### Crystals that contain silicon compared by band gaps

The table collects PBEsol results from GPAW for the band gaps of 10 crystals that contain silicon. The calculations start from structures relaxed with HSE06. We take the mean atomic mass from the formula, so it does not depend on the calculations. Calculations with PBEsol usually give band gaps below the measured values.

<table>
<tr><th>crystal</th><th>structure</th><th>mean atomic mass (u)</th><th>band gap (eV)</th></tr>
<tr><td>SiO2</td><td>I-42d</td><td>20.0</td><td>6.747</td></tr>
<tr><td>SiC</td><td>P6_3mc</td><td>20.0</td><td>2.182</td></tr>
<tr><td>ZrSiO4</td><td>F-43m</td><td>30.6</td><td>5.071</td></tr>
<tr><td>MgCu2SiS4</td><td>Pmn2_1</td><td>38.5</td><td>1.530</td></tr>
<tr><td>MgMnCu4Si2S8</td><td>Pm</td><td>40.4</td><td>0.991</td></tr>
<tr><td>MnCu2SiS4</td><td>Pmn2_1</td><td>42.3</td><td>0.737</td></tr>
<tr><td>ZnCu2SiS4</td><td>Pmn2_1</td><td>43.6</td><td>1.201</td></tr>
<tr><td>HfSiO4</td><td>F-43m</td><td>45.1</td><td>5.104</td></tr>
<tr><td>Cu2HgSiTeSeS2</td><td>Cm</td><td>78.3</td><td>0.216</td></tr>
<tr><td>CdCuAgSiTe4</td><td>I-4</td><td>102.8</td><td>0.212</td></tr>
</table>

The band gap and the mean atomic mass run in opposite directions, with a larger band gap generally going with a lower mean atomic mass. HfSiO4 departs from this trend: its band gap is larger than that of MgCu2SiS4 (5.104 eV against 1.530 eV), yet its mean atomic mass is higher (45.1 u against 38.5 u).